Calculated band gaps for crystals that contain nitrogen

We calculated the band gaps of 13 crystals that contain nitrogen with PBE0@PBE, using GPAW 26.7.0. The results are collected in the table. All calculations started from structures that had been relaxed with PBEsol. We did not compute the mean atomic mass. It was obtained from the chemical formula.

```
crystal              mean atomic mass (u)  band gap (eV)
Hf3N2O3 (Cmcm)                      76.44          5.416
Si3Ge3N8 (R3)                       29.59          5.316
KNO2 (Cm)                           21.28          5.247
Y2Si3N4O3 (P-42_1m)                 30.51          4.920
HfSi2N4 (Pm)                        41.53          4.470
Al2InBN4 (Cm)                       29.45          3.665
Zr3N4 (I-43d)                       47.10          3.420
Si2GeSn3N8 (Pm)                     42.64          3.186
La8Se3S3N4 (Pm)                     83.36          2.580
InAlN2 (R3m)                        42.45          2.518
Ca2ZnN2 (I4/mmm)                    34.71          2.498
Ca6SbPN2 (P4/mmm)                   42.12          2.195
Al3GaAs2N2 (P-4m2)                  41.07          1.997
```

No clear trend linked the band gap to the mean atomic mass in this set of crystals. A similar band gap did not mean a similar mean atomic mass: Hf3N2O3 had 5.416 eV and 76.44 u, Si3Ge3N8 had 5.316 eV and 29.59 u.